Mean nearest-neighbour distance, surface energy and work function of films with (11-20) faces: calculated values

The following table presents the mean nearest-neighbour distance, surface energy and work function of 14 films with (11-20) faces, as calculated with PBE using VASP.

\begin{tabular}{lrrrrr}
\hline
crystal & crystal structure & film & mean nearest-neighbour distance (Å) & surface energy (J/m²) & work function (eV) \\
\hline
Al5In2(11-20) & R-3m & 4.6 Å & 2.870 & 0.60 & 4.13 \\
MnTe(11-20) & NiAs type & 6.3 Å & 2.711 & 0.46 & 4.50 \\
NiAuSn2(11-20) & P-3m1 & 8.3 Å & 2.617 & 0.86 & 4.49 \\
PtAs2(11-20) & CdI2 type & 7.2 Å & 2.469 & 0.75 & 4.70 \\
FeCo(11-20) & R-3m & 6.4 Å & 2.427 & 2.35 & 4.23 \\
CoCu(11-20) & WC type & 7.5 Å & 2.394 & 1.91 & 4.41 \\
Al4CoRh(11-20) & R-3m & 4.1 Å & 2.366 & 1.45 & 4.31 \\
NiAs(11-20) & NiAs type & 5.5 Å & 2.351 & 1.00 & 4.81 \\
TiNiSi4(11-20) & R-3m & 3.7 Å & 2.321 & 1.41 & 4.32 \\
NbN(11-20) & WC type & 4.4 Å & 2.115 & 2.87 & 3.81 \\
InBP2(11-20) & P3m1 & 5.5 Å & 2.096 & 0.18 & 4.93 \\
TaNbC2(11-20) & P-6m2 & 7.4 Å & 2.086 & 2.28 & 4.10 \\
VMoN2(11-20) & P-6m2 & 7.1 Å & 2.035 & 2.49 & 4.33 \\
Ti2CN(11-20) & R-3m & 6.1 Å & 2.009 & 3.09 & 3.68 \\
\hline
\end{tabular}

A larger work function is, for the most part, accompanied by a lower surface energy. A counterexample is provided by CoCu(11-20) and Al5In2(11-20). With a work function of 4.41 eV, CoCu(11-20) exceeds the 4.13 eV of Al5In2(11-20) in this respect, yet its surface energy is higher: 1.91 J/m², as opposed to 0.60 J/m² for Al5In2(11-20). For Al5In2(11-20) the work function is 4.13 eV and for TaNbC2(11-20) it is 4.10 eV, almost the same value, while the surface energy amounts to 0.60 J/m² for the former and 2.28 J/m² for the latter. Of all the entries, InBP2(11-20) shows the largest work function (4.93 eV), while Ti2CN(11-20) shows the smallest work function (3.68 eV). Taken as a group, the 3 crystals that contain nitrogen reach a mean work function of 3.94 eV. The mean for the rest of the table is 4.45 eV.